Here we have 6 crystals with the antifluorite structure, and for each one the lattice parameter a and Fermi velocity were calculated with AM05, using Quantum ESPRESSO.

| crystal | a (Å) | mean Fermi velocity (×10⁵ m/s) |
|---|---|---|
| In2Au | 6.531 | 11.38 |
| Ga2Au | 6.080 | 11.22 |
| Al2Au | 6.000 | 11.05 |
| Ir2Sb | 5.987 | 9.99 |
| Al2Pt | 5.895 | 9.95 |
| Ir2P | 5.521 | 10.00 |

Of all the crystals here, the lattice parameter a is largest for In2Au (6.531 Å) and smallest for Ir2P (5.521 Å). The lattice parameter a and the Fermi velocity go the same way on the whole, in that the larger the one, the higher the other, as a rule rather than without fail. Compare Ir2Sb with Ir2P. The lattice parameter a is larger for Ir2Sb (5.987 Å against 5.521 Å), but the Fermi velocity of Ir2Sb is lower (9.99 ×10⁵ m/s against 10.00 ×10⁵ m/s). In Al2Au 6.000 Å, Ga2Au 6.080 Å, In2Au 6.531 Å, one element steps down its group while the rest stay put, and each step raises the lattice parameter a. Of the crystals here, 3 contain gold. Their mean lattice parameter a is 6.204 Å, against 5.801 Å for the others.